### Table of densities of states near the Fermi level for crystals that contain germanium

For 9 crystals that contain germanium I have put together the densities of states near the Fermi level below. None of these numbers are measured. They come from PBE calculations run in Quantum ESPRESSO. The structures were not relaxed with the same method. That step had been done with PBEsol beforehand. Unlike the other columns, the mean atomic mass is simply worked out from the formula and is not a computed result.

<table>
<tr><th>crystal</th><th>structure</th><th>DOS within 0.2 eV of the Fermi level (states/eV per atom)</th><th>mean atomic mass (u)</th></tr>
<tr><td>AuGe2</td><td>fluorite</td><td>0.520</td><td>114.1</td></tr>
<tr><td>PdPtSiGe</td><td>P2_1/m</td><td>0.263</td><td>100.6</td></tr>
<tr><td>ZrTi2WGe4</td><td>I-4m2</td><td>0.566</td><td>82.7</td></tr>
<tr><td>Pd2SiGe</td><td>P2_1/m</td><td>0.286</td><td>78.4</td></tr>
<tr><td>CdNi4Ge</td><td>P-6m2</td><td>0.658</td><td>70.0</td></tr>
<tr><td>MgNi4Ge</td><td>P-6m2</td><td>0.627</td><td>55.3</td></tr>
<tr><td>TiVSiGe</td><td>Pmm2</td><td>0.597</td><td>49.9</td></tr>
<tr><td>TiSiGe</td><td>C2/c</td><td>0.358</td><td>49.5</td></tr>
<tr><td>Si3Ge2C</td><td>P3m1</td><td>0.131</td><td>40.3</td></tr>
</table>

The mean atomic mass does not follow the density of states near the Fermi level in any obvious way in this set. CdNi4Ge has the highest density of states near the Fermi level in the table, at 0.658 states/eV per atom. The lowest density of states near the Fermi level belongs to Si3Ge2C, at 0.131 states/eV per atom.